### Fermi velocity and density for a set of crystals that contain nitrogen

The table below lists the Fermi velocity and density of 8 crystals that contain nitrogen, as calculated with PBEsol in VASP. Unlike the other columns, the mean atomic mass is obtained from the formula alone and not from the calculations.

```
crystal            mean Fermi velocity (×10⁵ m/s)  density (g/cm³)  mean atomic mass (u)
CrWN2 (Pmm2)                                3.429            12.09                    66
CrWN2 (R-3m)                                4.415            11.71                    66
NbMoN2 (P-3m1)                              6.200             8.84                    54
NbMoCN (P4/mmm)                             5.266             8.57                    54
CsN2 (I4/mmm)                               3.823             3.59                    54
MoSiN2 (P4/mmm)                             5.971             6.52                    38
ZrAlN2 (R-3m)                               6.832             5.98                    37
TiN (zinc blende)                           5.109             4.35                    31
```

With 12.09 g/cm³, CrWN2 (Pmm2) shows the highest density of the set, while CsN2, with 3.59 g/cm³, shows the lowest. In general, a higher density goes together with a higher mean atomic mass in this set, although the relation is not strict. The tendency does not hold for MoSiN2 and CsN2. With a density of 6.52 g/cm³, MoSiN2 exceeds CsN2 (3.59 g/cm³) in this respect, but its mean atomic mass of 38 u is lower than that of CsN2, which is 54 u. The lower density of CsN2 compared with MoSiN2 comes from its volume per atom, 24.816 Å³ as opposed to 9.684 Å³, which more than offsets the greater mass of its atoms.